With PBE in GPAW 26.7.0, the formation energies were calculated for 11 crystals that contain hafnium, and the table collects the results. Unlike the other columns, the mean atomic mass is fixed by the formula alone.

```
crystal             formation energy (eV/atom)  mean atomic mass (u)
KHf2BiO6 (Fm-3m)                         -2.47                  70.1
Hf3Ta5Si8 (Pm)                           -0.54                 104.1
HfVB4 (Immm)                             -0.79                  45.4
HfW3Si3Ge (Pm)                           -0.10                 110.9
Sr2HfTaO6 (P4/mcc)                       -3.06                  63.1
Hf2WSiO8 (P2)                            -2.66                  58.1
Hf3GeSn2 (P-6m2)                         -0.17                 140.9
Hf3WSi4 (Pmm2)                           -0.28                 104.0
Zr2HfGeS8 (P-4m2)                        -0.98                  57.5
Hf3Ti (P4/mmm)                            0.09                 145.8
HfRuC (P-62m)                            -0.31                  97.2
```

A higher formation energy mostly goes with a higher mean atomic mass. The tendency does not hold for HfVB4 and Sr2HfTaO6: the formation energy of HfVB4 is higher (-0.79 eV/atom against -3.06 eV/atom), but its mean atomic mass, 45.4 u, is lower than that of Sr2HfTaO6, 63.1 u. A mean formation energy of -2.73 eV/atom holds for the 3 crystals that contain oxygen, and one of -0.39 eV/atom for the others.